## Silicon-doped crystals: distance to the site's neighbours, change in volume per atom and density of states near the Fermi level

I used the unnamed code with HSE06 to calculate the distance to the site's neighbours, change in volume per atom and density of states near the Fermi level of 11 silicon-doped crystals, and the table lists the results.

| crystal | crystal structure | defect | mean distance to neighbours (Å) | change in volume (%) | DOS within 0.4 eV of the Fermi level (states/eV per atom) |
|---|---|---|---|---|---|
| TiN | rock salt | Si-doped, cell of 54 atoms | 1.940 | −0.6 | 0.31 |
| TiC | rock salt | Si-doped, cell of 54 atoms | 2.325 | 2.0 | 0.11 |
| InP | rock salt | Si-doped, cell of 32 atoms | 2.468 | −1.6 | 0.37 |
| TiAlCu2 | Heusler | Si-doped, cell of 32 atoms | 2.570 | −0.6 | 0.34 |
| AlNi | CsCl type | Si-doped, cell of 32 atoms | 2.580 | 1.2 | 0.26 |
| AlCuPt2 | P4/mmm | Si-doped, cell of 32 atoms | 2.681 | −0.2 | 0.17 |
| TaGe2 | P6_222 | Si-doped, cell of 27 atoms | 2.754 | −0.6 | 0.27 |
| Hf2Ge | I4/mcm | Si-doped, cell of 24 atoms | 2.772 | −0.4 | 0.29 |
| Ga2Mo2C | P6_3/mmc | Si-doped, cell of 40 atoms | 2.847 | −0.6 | 0.28 |
| Nb2GaC | P6_3/mmc | Si-doped, cell of 32 atoms | 2.950 | −0.6 | 0.32 |
| Sc6In2O | Fm-3m | Si-doped, cell of 36 atoms | 3.062 | −1.5 | 0.81 |

The table shows a general trend of lower densities of states near the Fermi level in crystals with larger changes in volume per atom. Compared with Si-doped TaGe2, Si-doped Hf2Ge has a larger change in volume per atom, −0.4 % against −0.6 %. Its density of states near the Fermi level, however, is higher: 0.29 states/eV per atom for Si-doped Hf2Ge and 0.27 states/eV per atom for Si-doped TaGe2. The change in volume per atom is largest for Si-doped TiC and smallest for Si-doped InP, with values of 2.0 % and −1.6 %.